Crystals of space group P4/mmm that contain selenium: mean nearest-neighbour distance and density

For this exercise I calculated the mean nearest-neighbour distance and density of 15 crystals of space group P4/mmm that contain selenium with LDA, running GPAW 26.7.0, and collected the results in the table below. The mean atomic mass in the table is not a result of the calculations. It follows from the formula alone. LDA usually gives volumes slightly smaller than measured, and so densities that are slightly too high.

| crystal | mean nearest-neighbour distance (Å) | mean atomic mass (u) | density (g/cm³) |
|---|---|---|---|
| SrVSeO2 | 2.208 | 49.91 | 5.6 |
| SeS | 2.610 | 55.52 | 4.9 |
| Mg3ZnSe4 | 2.642 | 56.77 | 4.9 |
| SrNbSeO2 | 2.289 | 58.30 | 5.8 |
| SrMgSe2 | 2.922 | 67.47 | 4.5 |
| Ca2TeSe | 3.012 | 71.68 | 4.4 |
| GeSnSeS | 2.787 | 75.59 | 5.7 |
| SrTaSeO2 | 2.288 | 75.91 | 7.6 |
| TeSe3 | 2.847 | 91.13 | 6.4 |
| CaPd5Se | 2.589 | 93.02 | 9.6 |
| MgPbSe2 | 2.892 | 97.36 | 6.7 |
| SnPbSeS | 2.931 | 109.24 | 7.2 |
| Sn2TeSe | 3.022 | 111.00 | 6.6 |
| Sn2Pb2TeSe2S | 2.927 | 121.18 | 7.4 |
| SnPbTeSe | 3.064 | 133.12 | 7.6 |

On the whole, mean atomic mass rises with mean nearest-neighbour distance in this table, though not in every case. Not every pair fits. The mean atomic mass of SrMgSe2 is lower than that of CaPd5Se (67.47 u against 93.02 u), although the mean nearest-neighbour distance of SrMgSe2 is larger (2.922 Å against 2.589 Å). Mg3ZnSe4 and SrTaSeO2 likewise go against the trend. I get 2.642 Å and 2.288 Å for the mean nearest-neighbour distance of Mg3ZnSe4 and SrTaSeO2, so Mg3ZnSe4 has the larger mean nearest-neighbour distance. Its mean atomic mass, however, is lower: 56.77 u for Mg3ZnSe4 and 75.91 u for SrTaSeO2. Moving one element down its group gives SrVSeO2 2.208 Å, SrNbSeO2 2.289 Å, SrTaSeO2 2.288 Å. The mean nearest-neighbour distance follows no steady trend here.